The minimum direct gap, ionisation energy and electron affinity given here for 8 sheets that contain oxygen came from LDA calculations run in GPAW 26.7.0. The crystal structures had been relaxed with PBE+D3(BJ) before these calculations.

```
crystal            form  minimum direct gap (eV)  ionisation energy (eV)  electron affinity (eV)
Ti2CO2         2 layers                     0.91                     7.0                   6.106
NbI2O          2 layers                     0.61                     5.3                   4.670
Hg2SiO4        2 layers                     2.89                     7.0                   4.353
HfO2           3 layers                     4.68                     8.4                   3.930
YIO            2 layers                     3.57                     6.5                   3.123
PbO            2 layers                     2.12                     5.0                   2.988
Na2SnH6O6      2 layers                     3.54                     6.0                   2.457
Si3As2O9   single layer                     5.30                     6.8                   1.473
```

Of all entries, Si3As2O9 had the largest minimum direct gap, at 5.30 eV, and NbI2O the smallest, at 0.61 eV. A larger minimum direct gap tended to go with a smaller electron affinity in this table. Not every pair followed it. HfO2 had a larger minimum direct gap than PbO (4.68 eV against 2.12 eV), but an electron affinity of 3.930 eV, which was larger than the 2.988 eV of PbO.